## Overview of band gap and lattice parameter b in crystals of space group Pmn2_1 that contain phosphorus

Each row below is one of 6 crystals of space group Pmn2_1 that contain phosphorus, with its band gap and lattice parameter b as calculated by GPAW using PBE+D3(BJ).

```
crystal   band gap (eV)   b (Å)
ZrPbPBr            0.00   9.043
Bi2PICl2           0.96  10.828
Ga2AsP             0.98   7.918
GaInP2             1.01   8.056
Al2AsP             1.34   7.870
AlInP2             1.38   8.017
```

Among the crystals in the table, AlInP2 has the largest band gap at 1.38 eV, and ZrPbPBr has the smallest at 0.00 eV. As a rule of thumb for this set, the larger the band gap, the smaller the lattice parameter b, with some exceptions. An example that goes the other way: the band gap of Bi2PICl2 (0.96 eV) is larger than that of ZrPbPBr (0.00 eV), and still Bi2PICl2 has a larger lattice parameter b, 10.828 Å compared with 9.043 Å. As is usual for PBE+D3(BJ), the calculated band gaps are likely somewhat smaller than measured ones.